# Crystals of space group P4/nmm: elastic constant C11, elastic constant C44 and shear modulus

The table lists the elastic constant C11, elastic constant C44 and shear modulus of 12 crystals of space group P4/nmm, calculated with PET-OMAD-S in UPET 0.3.1.

```
crystal  C11 (GPa)  C44 (GPa)  shear modulus (GPa)
TaNbC2         477      106.5                  147
ZrVN           360      106.5                  123
TiV2N          327       44.8                   72
CrWO6          232       22.5                   46
HfGeS          215       68.1                   75
LaAgPb2         79       17.2                   20
SrHCl           77       27.8                   25
NaLiS           77       25.5                   25
RbLiS           57       13.8                   18
KLiS            55       16.1                   18
KMgSb           51       11.3                   14
CsLiS           47       16.1                   16
```

Where the shear modulus is higher, the elastic constant C44 is mostly higher too. For CrWO6 and SrHCl the order is different: CrWO6 has the higher shear modulus (46 GPa versus 25 GPa), while its elastic constant C44 (22.5 GPa) is lower than that of SrHCl (27.8 GPa).